I computed the outward shift of the neighbours, defect formation energy and maximum shift of a host atom of 9 point defects in crystals that contain tin at the PBEsol level with VASP, and the table below summarizes the values.

```
crystal,crystal structure,defect,mean outward shift of neighbours (Å),defect formation energy (eV),max. shift of a host atom (Å)
Si4Ge3Sn2C3,P3m1,"C vacancy (site 2 of 3), cell of 35 atoms",-0.81,-0.10,0.8
Rb2Sn2O3,R-3m,"O vacancy, cell of 27 atoms",-0.25,4.03,0.2
Si5SnC6,P3m1,"Si-on-Sn antisite, cell of 48 atoms",-0.19,-3.32,0.2
SnC,P6_3mc,"Sn vacancy (site 2 of 2), cell of 31 atoms",0.21,7.75,0.2
Zn3CdSn2O8,Imm2,"Cd-on-Sn antisite, cell of 28 atoms",0.13,4.71,0.2
AlSnHN2,P-6m2,"Sn-on-Al antisite, cell of 30 atoms",0.15,2.55,0.2
SiGeSnN4,Pm,"Ge-on-Si antisite (site 1 of 2), cell of 28 atoms",0.08,2.02,0.1
SnPb3Te4,Pm-3m,"Pb vacancy, cell of 31 atoms",-0.02,1.89,0.1
Si5GeSn2,Cmm2,"Si-on-Ge antisite, cell of 32 atoms",-0.04,0.09,0.0
```

In general, the outward shift of the neighbours is larger where the defect formation energy is higher, though not in every case. For the O vacancy in Rb2Sn2O3 and the Pb vacancy in SnPb3Te4, the trend is reversed: the O vacancy in Rb2Sn2O3 has the higher defect formation energy of the two (4.03 eV and 1.89 eV), but the outward shift of the neighbours of the O vacancy in Rb2Sn2O3 (-0.25 Å) is smaller than that of the Pb vacancy in SnPb3Te4 (-0.02 Å).

Defect energies refer to neutral defects, with atoms exchanged with the pure elements.